Calculated outward shift of the neighbours, defect formation energy and maximum shift of a host atom for a set of point defects in crystals that contain tin

The table lists 10 point defects in crystals that contain tin. For each, the outward shift of the neighbours, defect formation energy and maximum shift of a host atom come from PBE calculations run in GPAW 26.7.0.

<table>
<tr><th>crystal</th><th>crystal structure</th><th>defect</th><th>mean outward shift of neighbours (Å)</th><th>defect formation energy (eV)</th><th>max. shift of a host atom (Å)</th></tr>
<tr><td>SiGe6Sn3</td><td>R3m</td><td>Sn vacancy (site 3 of 3), cell of 29 atoms</td><td>-0.5</td><td>1.9</td><td>0.52</td></tr>
<tr><td>Ge2Sn</td><td>P3m1</td><td>Ge vacancy (next to 1 Ge and 3 Sn), cell of 23 atoms</td><td>-0.3</td><td>1.6</td><td>0.29</td></tr>
<tr><td>Si5Ge5Sn2</td><td>P3m1</td><td>Ge vacancy (site 5 of 5), cell of 35 atoms</td><td>-0.2</td><td>3.0</td><td>0.46</td></tr>
<tr><td>Si2GeSn</td><td>P-4m2</td><td>Ge-on-Sn antisite, cell of 32 atoms</td><td>-0.1</td><td>-0.3</td><td>0.13</td></tr>
<tr><td>Sn4SeS7</td><td>R3m</td><td>S-on-Sn antisite (next to 6 S), cell of 24 atoms</td><td>-0.1</td><td>3.0</td><td>0.13</td></tr>
<tr><td>SnC</td><td>P6_3mc</td><td>C vacancy (site 2 of 2), cell of 31 atoms</td><td>0.0</td><td>0.3</td><td>0.10</td></tr>
<tr><td>SnSb2Te4</td><td>–</td><td>Sb-on-Sn antisite, sheet, cell of 28 atoms</td><td>0.0</td><td>0.9</td><td>0.04</td></tr>
<tr><td>SnPbSeS</td><td>R3m</td><td>Sn-on-Se antisite, cell of 28 atoms</td><td>0.0</td><td>2.0</td><td>0.15</td></tr>
<tr><td>Ge3Sn</td><td>P3m1</td><td>Sn-on-Ge antisite (site 2 of 6), cell of 32 atoms</td><td>0.1</td><td>-0.2</td><td>0.11</td></tr>
<tr><td>Ge7Sn</td><td>I-42m</td><td>Sn-on-Ge antisite (site 2 of 3), cell of 32 atoms</td><td>0.1</td><td>0.2</td><td>0.12</td></tr>
</table>

Averaged over the 3 crystals that contain silicon, the outward shift of the neighbours is -0.3 Å, against 0.0 Å for the rest. In most cases, the crystal with the larger outward shift of the neighbours has the smaller maximum shift of a host atom. Not every pair follows the tendency. The Sn-on-Ge antisite in Ge7Sn has a larger outward shift of the neighbours than the Sb-on-Sn antisite in SnSb2Te4 (0.1 Å against 0.0 Å), yet its maximum shift of a host atom of 0.12 Å is larger than the 0.04 Å of the Sb-on-Sn antisite in SnSb2Te4.

All defects here are neutral. Their energies refer to atoms exchanged with the pure elements.